## Calculated band gap and lattice parameter c across crystals of space group R-3m that contain chlorine

The table lists 6 crystals of space group R-3m that contain chlorine. For each one it gives the band gap and lattice parameter c. All values were calculated with LAK in VASP.

| crystal | band gap (eV) | c (Å) |
|---|---|---|
| Ba2NCl | 1.284 | 22.91 |
| Sr2NCl | 2.225 | 21.16 |
| Ca2NCl | 2.846 | 19.77 |
| NaAgCl2 | 3.267 | 19.21 |
| Cs2Cd2Br3Cl3 | 1.969 | 18.87 |
| NaLiCl2 | 6.738 | 18.65 |

In most cases, the crystal with the larger lattice parameter c has the smaller band gap. Not every crystal fits. Ca2NCl has a larger lattice parameter c than Cs2Cd2Br3Cl3, 19.77 Å against 18.87 Å. Yet its band gap is larger, 2.846 eV against 1.969 eV. At the top for band gap stands NaLiCl2, with 6.738 eV. At the bottom stands Ba2NCl, with 1.284 eV. The series Ca2NCl 2.846 eV, Sr2NCl 2.225 eV, Ba2NCl 1.284 eV swaps one element for the next one down its group. The band gap decreases at each step. Split the table in two. The 3 crystals that contain nitrogen average 2.118 eV in band gap, the rest 3.991 eV.